Using CP2K with PBE+D3(BJ), I calculated the band gap and electron affinity of 9 films with (11-20) faces, and these are the values. All structures come from an earlier relaxation with PBEsol.

```
crystal	crystal structure	film	band gap (eV)	electron affinity (eV)
AlBN2(11-20)	P3m1	5.7 Å	2.3	2.8
MgZnO2(11-20)	P3m1	8.2 Å	2.1	3.6
Zn3TeSeS(11-20)	P3m1	8.1 Å	2.0	3.4
MgZn3O4(11-20)	R3m	6.4 Å	1.7	4.1
GaAlN2(11-20)	P3m1	4.7 Å	1.7	3.8
NaSbTeSe(11-20)	R3m	8.4 Å	1.0	3.5
GaIn2N3(11-20)	P3m1	6.8 Å	0.8	4.5
In2AsN(11-20)	P3m1	5.8 Å	0.4	4.6
AlGaInAs3(11-20)	P3m1	6.2 Å	0.4	4.6
```

The mean band gap is 0.5 eV for the 3 crystals that contain indium and 1.8 eV for the remaining ones. Crystals with a larger band gap mostly have a smaller electron affinity. MgZn3O4(11-20) and NaSbTeSe(11-20) go against this. MgZn3O4(11-20) has the larger band gap of the two (1.7 eV against 1.0 eV), but its electron affinity of 4.1 eV is larger than the 3.5 eV of NaSbTeSe(11-20).